Crystals of four elements: minimum optical phonon frequency, formation energy and volume per atom

Table contents: minimum optical phonon frequency, formation energy and volume per atom of 7 crystals of four elements, from SevenNet-l3i5 calculations performed with SevenNet.

```
crystal     structure  min. optical phonon at Γ (cm⁻¹)  formation energy (eV/atom)  volume per atom (Å³)
LaLuY2O6        I-42m                             −272                     −3.1755                 15.04
HfPbO2F2          R3m                               67                     −2.8428                 14.23
Al4CdCuO8       F-43m                              137                     −2.3363                 10.28
Mg3Zn2CdO6       P3m1                               46                     −1.9422                 13.04
YSc4GaN6         P2/m                              −35                     −1.5438                 11.84
MgGe2TeO6       Fm-3m                             −290                     −1.0990                 11.90
AlIn2SbN4         I-4                              114                     −0.0975                 15.00
```

Within this table, volume per atom does not follow formation energy in any evident way. The formation energy of AlIn2SbN4, −0.0975 eV/atom, is the maximum of the set. The minimum, −3.1755 eV/atom, belongs to LaLuY2O6. Phonon frequencies with a negative sign correspond to imaginary modes and mark the structure as unstable in its present form.